The table lists maximum zone-centre phonon frequency without LO shift, lattice parameter b and shear modulus for 6 crystals of space group P2_1 that contain platinum, calculated at the MACE-MPA-0 level with MACE 0.3.16.

```
crystal	max. phonon at Γ, no LO shift (cm⁻¹)	b (Å)	shear modulus (GPa)
CoPtSiGe	363.3	4.45	35.6
FePtSiGe	377.4	4.58	38.7
CoPtSi2	340.9	4.63	43.8
Al2CuPt	346.0	4.88	52.9
Al2NiPt	349.9	4.81	72.6
Al2CoPt	352.3	4.77	84.3
```

The lattice parameters b span 4.45 Å (CoPtSiGe) to 4.88 Å (Al2CuPt). A larger lattice parameter b generally goes with a higher shear modulus across these crystals. The tendency does not hold for Al2CuPt and Al2CoPt. With a larger lattice parameter b (4.88 Å against 4.77 Å), Al2CuPt still has a lower shear modulus (52.9 GPa against 84.3 GPa).